# Computed volume per atom and density of crystals that contain nitrogen

PET-OMAD-S calculations in UPET supplied the volume per atom and density of the 15 crystals that contain nitrogen in the following table. Only the mean atomic mass is not a computed value. It is given by the formula of each crystal.

| crystal | volume per atom (Å³) | density (g/cm³) | mean atomic mass (u) |
|---|---|---|---|
| NaLi3H8N4 (I-4) | 8.86 | 1.3 | 6.7 |
| LiTi2N3 (Cmcm) | 10.96 | 3.7 | 24.1 |
| YAl5N6 (P4/mmm) | 9.62 | 4.4 | 25.7 |
| GaAl3N4 (P3m1) | 10.70 | 4.0 | 25.8 |
| Sc2Al3Ga2N7 (Cm) | 9.52 | 5.1 | 29.2 |
| Ca3VN3 (Cmcm) | 15.49 | 3.3 | 30.5 |
| ScAl2InN4 (Pmm2) | 11.82 | 4.7 | 33.7 |
| Cr2N (P-31m) | 9.29 | 7.0 | 39.3 |
| ZnGa2SnN4 (Pm) | 12.40 | 6.4 | 47.4 |
| Al4Ga2As5N (P3m1) | 20.82 | 4.2 | 53.0 |
| Zr3CN (R3m) | 14.74 | 6.8 | 59.9 |
| TaNb5C2N4 (C2/m) | 10.72 | 9.4 | 60.5 |
| HfNb4N5 (I4/mmm) | 10.73 | 9.6 | 62.0 |
| GaInSbN (P3m1) | 21.43 | 6.2 | 80.1 |
| TaN (P-62m) | 11.25 | 14.4 | 97.5 |

On the whole, the density is higher where the mean atomic mass is higher. An exception is Ca3VN3: its mean atomic mass is higher than that of YAl5N6 (30.5 u against 25.7 u), yet its density is lower (3.3 g/cm³ against 4.4 g/cm³).

Density is mean atomic mass over volume per atom, so the larger volume per atom of Ca3VN3 (15.49 Å³ against 9.62 Å³ for YAl5N6) accounts for its lower density, even though its atoms are heavier. TaN shows the highest density in the table (14.4 g/cm³), NaLi3H8N4 the lowest (1.3 g/cm³).